### Crystals of space group I4/mmm, calculated density, mean nearest-neighbour distance and formation energy

This memo covers 8 crystals of space group I4/mmm. Their density, mean nearest-neighbour distance and formation energy were calculated with UPET using PET-OMat-S, and the results are tabulated below. Unlike the other columns, the mean atomic mass is fixed by the formula and not calculated.

| crystal | density (g/cm³) | mean atomic mass (u) | mean nearest-neighbour distance (Å) | formation energy (eV/atom) |
|---|---|---|---|---|
| BaFe2P2 | 5.708 | 62.2 | 2.43 | -0.8293 |
| Al2Ru | 6.125 | 51.7 | 2.61 | -0.6764 |
| SrRu2As2 | 7.223 | 87.9 | 2.63 | -0.6398 |
| Ta2VC3 | 11.671 | 74.8 | 2.15 | -0.5619 |
| Co2NiRuSi8 | 5.105 | 41.9 | 2.35 | -0.3933 |
| TlCu2Se2 | 7.550 | 97.9 | 2.66 | -0.2502 |
| NaAg2BN2 | 5.229 | 46.3 | 1.96 | 0.0950 |
| VAg8 | 9.535 | 101.5 | 2.90 | 0.1400 |

For mean nearest-neighbour distance, the extremes are VAg8 at 2.90 Å and NaAg2BN2 at 1.96 Å, the former being the largest and the latter the smallest in the table. The data suggest that the mean nearest-neighbour distance is generally larger for crystals with a higher mean atomic mass. This does not hold for every pair. Ta2VC3 has the higher mean atomic mass (74.8 u against 51.7 u for Al2Ru), yet its mean nearest-neighbour distance is smaller: 2.15 Å against 2.61 Å.